## Formation energies of crystals of space group R3m

The formation energies shown here for 11 crystals of space group R3m were not measured but calculated, with LDA as implemented in Quantum ESPRESSO. The mean atomic mass given in the table was not a result of the calculations but followed directly from the chemical formula.

| crystal | formation energy (eV/atom) | mean atomic mass (u) |
|---|---|---|
| Ge2Sn5C3 | 0.449 | 77 |
| Fe3Co2Pd2 | 0.129 | 71 |
| VBiC2 | 0.981 | 71 |
| Ga5SbAs2P2 | −0.270 | 68 |
| AlGa4As5 | −0.343 | 68 |
| Al2In3AsP4 | −0.331 | 60 |
| Al2Ga3As2P3 | −0.430 | 51 |
| ZnSiAsP | −0.177 | 50 |
| Ti3V2C2N3 | −1.476 | 31 |
| Al2PN | −0.807 | 25 |
| SiC | −0.283 | 20 |

A tendency was apparent for the mean atomic mass to be higher in crystals whose formation energy was higher. A comparison of ZnSiAsP and AlGa4As5 gave a contrary result: ZnSiAsP had a higher formation energy (−0.177 eV/atom, against −0.343 eV/atom for AlGa4As5), but its mean atomic mass was lower (50 u, against 68 u). The highest formation energy in the table was found for VBiC2 (0.981 eV/atom), the lowest for Ti3V2C2N3 (−1.476 eV/atom).